Minimum direct gap and surface energy in films with (100) faces

What follows is a table of 16 films with (100) faces. For each, the minimum direct gap and surface energy come from calculations with PBE, carried out in CP2K.

| crystal | crystal structure | film | minimum direct gap (eV) | surface energy (J/m²) |
|---|---|---|---|---|
| SrBrF(100) | P4/nmm | 6.3 Å | 3.846 | 0.497 |
| AlPO4(100) | I-4 | 10.2 Å | 3.820 | 1.111 |
| HfO2(100) | P4_2/nmc | 12.4 Å | 3.756 | 1.474 |
| ZrO2(100) | Pca2_1 | 13.3 Å | 3.637 | 1.186 |
| GeO2(100) | rutile | 4.4 Å | 2.420 | 0.750 |
| HfSnO4(100) | P-42_1m | 9.7 Å | 2.377 | 1.191 |
| LaNbSi2O8(100) | I-4m2 | 10.4 Å | 2.368 | 0.363 |
| AlGaTeO6(100) | P-42_1m | 4.6 Å | 1.719 | 0.943 |
| SnO2(100) | rutile | 7.2 Å | 1.287 | 1.091 |
| Ag3BrCl2(100) | Immm | 8.0 Å | 1.156 | 0.253 |
| In5As2P3(100) | Imm2 | 8.6 Å | 1.066 | 0.518 |
| ScAlN2(100) | C2/m | 19.7 Å | 1.017 | 1.056 |
| Si3Pb2C5(100) | C2 | 11.2 Å | 1.004 | 1.295 |
| GaInN2(100) | Pmn2_1 | 8.5 Å | 0.735 | 1.237 |
| HfWO4(100) | P2_1 | 5.0 Å | 0.608 | 0.827 |
| Sc5InN6(100) | C2/m | 13.7 Å | 0.294 | 1.205 |

The surface energy ranges from 0.253 J/m² for Ag3BrCl2(100) up to 1.474 J/m² for HfO2(100). In this table, the surface energy and the minimum direct gap show no clear relation to each other. The crystals AlPO4(100) and SnO2(100) have nearly the same surface energy, 1.111 J/m² and 1.091 J/m², yet their minimum direct gap differs clearly: 3.820 eV against 1.287 eV.